Below are 9 point defects in crystals that contain antimony. For each, the table gives change in volume per atom and distance to the site's neighbours as calculated with rev-vdW-DF2 in VASP 6.6.1.

| crystal | crystal structure | defect | change in volume (%) | mean distance to neighbours (Å) |
|---|---|---|---|---|
| Sb2Te3 | R-3m | 4.76% Si | -2.2 | 2.7476 |
| MnSb2Se4 | C2/m | 12.5% Ti | -3.6 | 2.6429 |
| SbSeI | Pnma | 25% Te | -1.8 | 2.9689 |
| ScGe2SbSe5 | P3m1 | 25% Ga | -0.8 | 2.8246 |
| GeSb2Te4 | R3m | 25% I | 4.3 | 3.3349 |
| GeBiSb3Te7 | P3m1 | 3.57% Br | 0.2 | 3.1595 |
| Ge2Sb4Te7Se | Pm | Br-doped, cell of 28 atoms | 0.4 | 3.0518 |
| BiSbTe2Se | C2/m | 12.5% Br | 0.9 | 3.0780 |
| GeSb2S4 | R3m | P-doped, cell of 28 atoms | -1.7 | 2.8343 |

The change in volume per atom of GeSb2Te4 with 25% I is 4.3 %, the largest here. The change in volume per atom of MnSb2Se4 with 12.5% Ti is -3.6 %, the smallest here. Change in volume per atom and distance to the site's neighbours tend to rise together. Where the change in volume per atom is larger, the distance to the site's neighbours is mostly larger. ScGe2SbSe5 with 25% Ga goes against this: its change in volume per atom is larger than that of SbSeI with 25% Te (-0.8 % against -1.8 %), yet its distance to the site's neighbours is smaller (2.8246 Å against 2.9689 Å). Mean change in volume per atom: 0.7 % for the 5 crystals that contain tellurium, -2.0 % for the rest.